The table below lists the volume per atom and Debye temperature of 7 crystals that contain silver, calculated with SevenNet-0 in SevenNet 0.13.0.

| crystal | structure | volume per atom (Å³) | elastic Debye temperature (K) |
|---|---|---|---|
| CoCu6Ag | P4/mmm | 12.6 | 282.77 |
| CuAg | WC type | 15.2 | 218.13 |
| Ag3SbO4 | P-43n | 15.9 | 172.52 |
| CsKGaAgF6 | F-43m | 17.2 | 180.39 |
| Ag2PdSn | Pm | 18.4 | 152.27 |
| Cd4Ag5 | I4/mmm | 19.5 | 148.53 |
| CuAgSn2 | P-3m1 | 21.5 | 144.29 |

In general, the volume per atom tends to be smaller where the Debye temperature is higher, though not in every case. CsKGaAgF6 goes against this trend. Its Debye temperature is higher than that of Ag3SbO4, 180.39 K against 172.52 K. Yet its volume per atom is larger, 17.2 Å³ against 15.9 Å³. The volume per atom ranges from 12.6 Å³ for CoCu6Ag to 21.5 Å³ for CuAgSn2.